### Crystals that contain antimony and their minimum direct gaps

For 13 crystals that contain antimony we calculated the minimum direct gaps with PBE0@PBE in GPAW, and the table collects those values. One thing to keep in mind: the structures were relaxed beforehand with a different method, PBE+D3(BJ). The mean atomic mass column is just worked out from the formula of each crystal.

```
crystal	structure	minimum direct gap (eV)	mean atomic mass (u)
TaSbF8	P2/m	4.9	45.5
AgSbH4O4	P2/m	3.6	29.8
NbSbCl8	Cmmm	2.7	49.8
Sb4Se3SI4	Pm	2.6	105.3
SbSeI	Pnma	2.6	109.2
MgSbSe3	R-3	2.5	76.6
TaSbBr8	P2/m	1.9	94.2
Bi3SbS6	R-3m	1.4	94.1
Bi3SbTe6	Cm	0.9	151.4
Bi3SbTe5Se	Cm	0.9	146.6
Sb4SeS5	Cm	0.8	72.6
Bi2Sb2Te3Se3	Pm	0.7	128.1
Sb2Te2Se	R3m	0.6	115.5
```

Now compare minimum direct gap with mean atomic mass: crystals with a larger minimum direct gap mostly have a lower mean atomic mass. Not every crystal fits, though. SbSeI has a minimum direct gap of 2.6 eV against 0.8 eV for Sb4SeS5, but its mean atomic mass, at 109.2 u, is higher than the 72.6 u of Sb4SeS5.

Likewise for Bi3SbTe6 and Sb2Te2Se: Bi3SbTe6 comes with the larger minimum direct gap (0.9 eV versus 0.6 eV), and still the mean atomic mass of Bi3SbTe6 is higher than that of Sb2Te2Se, 151.4 u as opposed to 115.5 u. The 4 crystals that contain tellurium have a mean minimum direct gap of 0.8 eV, and the rest have one of 2.6 eV.